## Outward shift of the neighbours, maximum shift of a host atom and defect formation energy across a set of point defects in crystals that contain arsenic

The table summarizes PBEsol results from Quantum ESPRESSO for the outward shift of the neighbours, maximum shift of a host atom and defect formation energy of 20 point defects in crystals that contain arsenic.

| crystal | crystal structure | defect | mean outward shift of neighbours (Å) | max. shift of a host atom (Å) | defect formation energy (eV) |
|---|---|---|---|---|---|
| GaIn3As2P2 | Amm2 | Ga-on-In antisite (site 2 of 2), cell of 32 atoms | -0.135 | 0.14 | -0.2 |
| TaNbAs2 | Imm2 | Ta-on-Nb antisite, −2.4% biaxial strain in the (001) plane, cell of 36 atoms | 0.001 | 0.01 | 0.3 |
| Ga2AsN | P3m1 | Ga-on-As antisite, cell of 36 atoms | -0.015 | 0.15 | 0.7 |
| LaAs3O9 | C222_1 | O vacancy (site 5 of 5), cell of 25 atoms | -0.202 | 0.21 | 1.1 |
| CsSr2AsCl2 | P-6m2 | Sr-on-Cs antisite, cell of 24 atoms | -0.360 | 0.36 | 1.2 |
| Rh2As | antifluorite | As-on-Rh antisite, cell of 24 atoms | 0.126 | 0.13 | 1.5 |
| Al2GaIn3As6 | P3m1 | Ga-on-As antisite (site 2 of 6), cell of 36 atoms | -0.010 | 0.19 | 1.9 |
| GaIn2As3 | I-4m2 | As vacancy (next to 4 In), cell of 29 atoms | -0.413 | 0.48 | 2.1 |
| As2O5 | Fdd2 | O vacancy (site 3 of 3), cell of 27 atoms | -0.237 | 0.48 | 2.2 |
| B5SbAs4 | R3m | B vacancy (site 3 of 5), cell of 29 atoms | -0.048 | 0.06 | 2.2 |
| Al3As2P | P3m1 | P-on-Al antisite (next to 3 As and 1 P), +1.2% biaxial strain in the (0001) plane, cell of 24 atoms | 0.007 | 0.09 | 2.4 |
| InAs | wurtzite | In vacancy, cell of 35 atoms | -0.344 | 0.43 | 2.8 |
| GaAs | wurtzite | Ga vacancy, cell of 35 atoms | -0.234 | 0.34 | 3.0 |
| Ga2In3As2P3 | R3m | As vacancy (next to 3 Ga and 1 In), cell of 29 atoms | -0.190 | 0.71 | 3.0 |
| AlInAsP | R3m | In-on-P antisite, cell of 28 atoms | 0.180 | 0.33 | 3.2 |
| Ga2In2AsP3 | R3m | In vacancy (next to 4 P), cell of 31 atoms | -0.272 | 0.30 | 3.5 |
| Al3SbAsP | P3m1 | As vacancy, cell of 23 atoms | -0.288 | 0.52 | 3.7 |
| In4As3P | R3m | In vacancy (site 3 of 4), cell of 31 atoms | -0.237 | 0.54 | 3.7 |
| Al2AsP | P-4m2 | Al vacancy, cell of 31 atoms | -0.140 | 0.26 | 4.6 |
| K2Be2AsP | P-6m2 | Be-on-As antisite, cell of 24 atoms | 0.015 | 0.01 | 4.8 |

On average, the maximum shift of a host atom comes to 0.39 Å for the 8 crystals that contain indium and to 0.22 Å for the others. There is a general trend for the maximum shift of a host atom to be smaller where the outward shift of the neighbours is larger. The In-on-P antisite in AlInAsP does not fit this tendency: its outward shift of the neighbours is larger than that of the B vacancy in B5SbAs4 (0.180 Å against -0.048 Å), yet its maximum shift of a host atom is larger (0.33 Å against 0.06 Å). All defects considered here are neutral. Their energies are for atoms exchanged with the pure elements.